### Mean nearest-neighbour distance and elastic constant C33 across crystals of space group R-3m

Below are mean nearest-neighbour distance and elastic constant C33 of 15 crystals of space group R-3m. None of the values is measured. They were computed in CP2K 2026.2 with PBE+D3. The formula determines the mean atomic mass. No calculation was involved.

```
crystal     mean atomic mass (u)  mean nearest-neighbour distance (Å)  C33 (GPa)
BP                            21                                 1.86     402.39
LiAgF2                        38                                 2.04     234.71
InP                           73                                 2.41     139.13
Lu2BiAs                      158                                 2.92     111.18
NaAgF2                        42                                 2.37      85.14
LiSbSe2                       72                                 2.83      65.30
LiSbTe2                       96                                 3.02      58.35
Sr2Zn4InTl                    94                                 3.09      54.84
Al2TeSe2                      68                                 2.58      40.29
P2Se3                         60                                 2.57      34.46
Bi2Se3                       131                                 2.93      33.06
Sb2Se3                        96                                 2.86      31.95
Cd                           112                                 3.00      28.46
CsRbH2                        55                                 3.08      18.46
CsRbBr2                       95                                 3.60      15.35
```

The trend is negative. A higher elastic constant C33 usually comes with a smaller mean nearest-neighbour distance. Not every pair fits. For Lu2BiAs, the elastic constant C33 is 111.18 GPa, higher than the 34.46 GPa of P2Se3. Its mean nearest-neighbour distance of 2.92 Å is larger than the 2.57 Å of P2Se3. The tendency also breaks for LiSbTe2 and Sb2Se3. LiSbTe2 leads in elastic constant C33 with 58.35 GPa to 31.95 GPa. Its mean nearest-neighbour distance of 3.02 Å is nonetheless larger than the 2.86 Å found for Sb2Se3. For elastic constant C33, BP leads with 402.39 GPa. CsRbBr2 comes last with 15.35 GPa.